**Crystals of two elements: formation energy, density of states near the Fermi level and mean nearest-neighbour distance**

For 11 crystals of two elements, the formation energy, density of states near the Fermi level and mean nearest-neighbour distance were calculated with PBEsol using VASP, and the results are given below.

```
crystal            formation energy (eV/atom)  DOS within 0.2 eV of the Fermi level (states/eV per atom)  mean nearest-neighbour distance (Å)
Zr7V (P-6m2)                             0.11                                                      0.987                                3.015
TiSb2 (I4/mcm)                          -0.47                                                      0.328                                2.868
In4S (P-42_1c)                          -0.07                                                      0.405                                2.865
In2Au3 (P-3m1)                          -0.17                                                      0.271                                2.781
BiP (zinc blende)                        0.42                                                      0.455                                2.775
Al5Cu (Cmmm)                            -0.03                                                      0.369                                2.740
VPt (CsCl type)                         -0.20                                                      1.779                                2.665
GaPd (P2_13)                            -0.70                                                      0.269                                2.532
Ga4W (Immm)                              0.20                                                      0.279                                2.440
Cu3Se2 (P-42_1m)                        -0.14                                                      0.813                                2.420
Hf6O (P-31m)                            -0.85                                                      0.520                                2.239
```

No clear connection between the density of states near the Fermi level and the formation energy can be seen in this table.